We used Quantum ESPRESSO with PBEsol to calculate the mean nearest-neighbour distances of 16 crystals with the half-Heusler structure. The table shows what came out. Unlike the other columns, the mean atomic mass is taken from the formula and not from the calculations.

| crystal | mean atomic mass (u) | mean nearest-neighbour distance (Å) |
|---|---|---|
| MnAuSi | 93.33 | 2.56 |
| ScRhTe | 91.82 | 2.70 |
| BaSrSn | 114.55 | 3.52 |
| InAgSn | 113.80 | 2.90 |
| NbTlPt | 164.12 | 2.70 |
| VFeSb | 76.18 | 2.48 |
| AlCuRu | 63.87 | 2.43 |
| HfNiSi | 88.42 | 2.48 |
| VNiP | 46.87 | 2.33 |
| ScRhSe | 75.61 | 2.60 |
| VNiSi | 45.91 | 2.35 |
| MgCuN | 33.95 | 2.20 |
| ScRhS | 59.98 | 2.53 |
| LiHgN | 73.85 | 2.35 |
| NbFeSb | 90.17 | 2.55 |
| ScPtSb | 120.60 | 2.73 |

In general, the mean atomic mass and the mean nearest-neighbour distance go up together, although not in every case. This does not hold for NbTlPt and InAgSn, though: the mean atomic mass of NbTlPt is higher (164.12 u compared with 113.80 u), yet its mean nearest-neighbour distance is smaller than that of InAgSn (2.70 Å compared with 2.90 Å).

The mean nearest-neighbour distance ranges from 2.20 Å for MgCuN up to 3.52 Å for BaSrSn. We can follow a single element down its group in ScRhS 2.53 Å, ScRhSe 2.60 Å, ScRhTe 2.70 Å. The mean nearest-neighbour distance increases at each step.